This table contains 8 bismuth-doped crystals. Their distance to the site's neighbours, substitution energy and maximum gap near the Fermi level were not taken from experiment but calculated with rVV10 in the unnamed plane-wave code.

```
crystal	crystal structure	defect	mean distance to neighbours (Å)	substitution energy (eV)	max. gap near the Fermi level (eV)
WMo3Te4Se4	P3m1	Bi-doped, cell of 36 atoms	2.925	1.3	0.4
Ge2Sb2Te5	P-3m1	Bi-doped, cell of 36 atoms	3.171	0.3	0.3
Sb2TeSe2	R3m	Bi-doped, cell of 35 atoms	3.013	-0.3	0.3
Ge4TeSeS2	Pm	Bi-doped, cell of 32 atoms	2.862	1.1	0.3
GeSb2Te3S	R3m	Bi-doped, cell of 28 atoms	3.036	0.3	0.3
As2Te3	P-1	Bi-doped, cell of 50 atoms	3.055	-0.4	0.4
WMoTe4	P-6m2	Bi-doped, cell of 24 atoms	2.918	1.5	0.5
Ge7SnSe8	Cm	Bi-doped, cell of 32 atoms	2.865	1.8	0.5
```

The substitution energy ranges from -0.4 eV for Bi-doped As2Te3 to 1.8 eV for Bi-doped Ge7SnSe8. For most crystals in the table, a higher substitution energy is accompanied by a smaller distance to the site's neighbours. An exception to this tendency is Bi-doped WMoTe4: its substitution energy is higher than that of Bi-doped Ge4TeSeS2 (1.5 eV against 1.1 eV), yet its distance to the site's neighbours is larger (2.918 Å against 2.862 Å). Averaged over the 3 crystals that contain antimony, the substitution energy is 0.1 eV. For the other crystals the average is 1.1 eV. Defects are modelled as neutral. The atoms added or removed are exchanged with the pure elements in the energies given.